The table below lists the Debye temperature and maximum zone-centre phonon frequency without LO shift of 19 crystals that contain silicon, calculated with PET-OMat-S in UPET.

| crystal | elastic Debye temperature (K) | max. phonon at Γ, no LO shift (cm⁻¹) |
|---|---|---|
| NiRuSi4 (R-3m) | 342.2 | 343.98 |
| TiWSi2 (R-3m) | 329.3 | 381.98 |
| WSiGe (Pmmn) | 478.4 | 401.66 |
| CoPd3Pt4Si8 (Pm) | 339.7 | 403.92 |
| Co3PdSi3Ge (Pm) | 460.4 | 413.80 |
| Nb8Ni2SiSb (P422) | 382.9 | 417.22 |
| Ni7RuSi8 (Cm) | 484.2 | 434.15 |
| CoPt3Si4 (Pm) | 359.8 | 441.13 |
| Ni3RuSi4 (Pm) | 532.5 | 443.23 |
| TiVSi4 (Amm2) | 611.8 | 455.02 |
| CrWSi4 (Cmmm) | 652.4 | 461.94 |
| Si5Ge7 (P3m1) | 416.7 | 464.28 |
| Si5Sn2 (R3m) | 379.2 | 468.33 |
| WMoSiC (Pmm2) | 440.1 | 536.75 |
| Si14SnC (P-42m) | 553.7 | 609.86 |
| TiSiC2 (Cm) | 647.8 | 801.77 |
| NbSi4C5 (R3m) | 740.3 | 843.13 |
| NbSi5C6 (P3m1) | 815.8 | 857.35 |
| ZrSi5N8 (R-3m) | 1016.0 | 907.81 |

NiRuSi4 and ZrSi5N8 mark the lower and upper limits of the maximum zone-centre phonon frequency without LO shift, with 343.98 cm⁻¹ and 907.81 cm⁻¹ respectively. Crystals with a higher maximum zone-centre phonon frequency without LO shift tend to have a higher Debye temperature as well, though not without exceptions.

The trend has exceptions. Si5Sn2 has a higher maximum zone-centre phonon frequency without LO shift than Ni7RuSi8 (468.33 cm⁻¹ against 434.15 cm⁻¹), yet its Debye temperature, 379.2 K, is lower than that of Ni7RuSi8, 484.2 K. Mean maximum zone-centre phonon frequency without LO shift: 729.77 cm⁻¹ for the 5 crystals that contain carbon, 459.89 cm⁻¹ for all others.